### Defect formation energy, maximum gap near the Fermi level and maximum shift of a host atom computed for a set of point defects in crystals that contain yttrium

Listed below are 10 point defects in crystals that contain yttrium with their defect formation energy, maximum gap near the Fermi level and maximum shift of a host atom, all calculated with PBE using the unnamed code.

| crystal | crystal structure | defect | defect formation energy (eV) | max. gap near the Fermi level (eV) | max. shift of a host atom (Å) |
|---|---|---|---|---|---|
| YScInN3 | P3m1 | Sc-on-In antisite, cell of 24 atoms | -4.2 | 1.0 | 0.1 |
| YSc4InN6 | C2 | F interstitial, cell of 37 atoms | 0.7 | 1.1 | 0.4 |
| Y2Sc2InN5 | C2/m | H interstitial, cell of 31 atoms | 0.8 | 0.9 | 0.3 |
| Y2AlGa2InN6 | P1 | N vacancy (site 4 of 6), cell of 35 atoms | 2.7 | 1.5 | 0.2 |
| LaYNb2O8 | C2 | Nb interstitial, cell of 25 atoms | 2.8 | 2.3 | 0.3 |
| La2Lu2Y2O9 | P3m1 | O vacancy (next to 3 La, 3 Lu and 6 O), cell of 44 atoms | 6.1 | 2.1 | 0.1 |
| LaYAl2O6 | Imm2 | O vacancy (site 2 of 3), cell of 59 atoms | 6.2 | 2.5 | 0.0 |
| Y2O3 | Ia-3 | O vacancy, cell of 39 atoms | 6.5 | 2.9 | 0.1 |
| LuYAl2O6 | Imm2 | Al vacancy, cell of 39 atoms | 12.0 | 4.5 | 0.3 |
| YTaO4 | P2/c | Ta vacancy, cell of 23 atoms | 17.2 | 3.1 | 0.3 |

In general, the maximum gap near the Fermi level is larger where the defect formation energy is higher. An exception appears when the H interstitial in Y2Sc2InN5 is compared with the Sc-on-In antisite in YScInN3. With a defect formation energy of 0.8 eV against -4.2 eV, the H interstitial in Y2Sc2InN5 has the higher defect formation energy, while its maximum gap near the Fermi level (0.9 eV) is smaller than that of the Sc-on-In antisite in YScInN3 (1.0 eV).

All defects are neutral. Their energies refer to atoms exchanged with the pure elements.